For 15 films that contain antimony, the surface energy and band gap were calculated with PBEsol in GPAW, and the results are collected in the table.

\begin{tabular}{lrrrr}
\hline
crystal & crystal structure & film & surface energy (J/m²) & band gap (eV) \\
\hline
InNi2Sb(010) & Pmn2\_1 & 18.3 Å & 1.253 & 0.0 \\
Mg2Cu2SnSb(100) & Pmn2\_1 & 8.7 Å & 0.967 & 0.0 \\
NaSb(001) & P2\_1/c & 16.4 Å & 0.232 & 0.7 \\
Ir2SbAsS2(001) & P2\_1 & 5.9 Å & 1.300 & 0.4 \\
K3Sb(0001) & P6\_3/mmc & 21.4 Å & 0.203 & 0.5 \\
CoNiSbAs(11-20) & P3m1 & 5.6 Å & 1.342 & 0.0 \\
NaZnSb(100) & P4/nmm & 8.8 Å & 0.417 & 0.2 \\
Sc2Sb2Te5Se(010) & Cm & 6.0 Å & 0.575 & 0.4 \\
CdSnBiSb(11-20) & R3m & 4.7 Å & 0.353 & 0.6 \\
MnSbS2Br(010) & C2/m & 7.6 Å & 0.362 & 0.7 \\
CaZn2Sb2(11-20) & P-3m1 & 6.6 Å & 0.585 & 0.4 \\
Ru3Sb(111) & Cu3Au type & 6.8 Å & 1.420 & 0.0 \\
AlIn2Sb3(11-20) & P3m1 & 4.5 Å & 0.419 & 1.2 \\
CrSb2(101) & I4/mcm & 4.2 Å & 0.678 & 0.0 \\
AlGaInSb3(010) & Imm2 & 6.7 Å & 0.580 & 0.0 \\
\hline
\end{tabular}

- The surface energy ranges from 0.203 J/m² for K3Sb(0001) to 1.420 J/m² for Ru3Sb(111).
- Crystals with a higher surface energy tend to have a smaller band gap.
- The trend does not hold everywhere. Compared with AlGaInSb3(010), Ir2SbAsS2(001) has a higher surface energy (1.300 J/m² against 0.580 J/m²), but its band gap is larger (0.4 eV against 0.0 eV).
- AlIn2Sb3(11-20) is another exception: it has the higher surface energy (0.419 J/m² against 0.203 J/m² for K3Sb(0001)), yet its band gap is larger, at 1.2 eV compared with 0.5 eV.
- The surface energy does not settle the band gap, as NaZnSb(100) and AlIn2Sb3(11-20) show. Their surface energy is close (0.417 J/m² against 0.419 J/m²), while their band gap is 0.2 eV against 1.2 eV.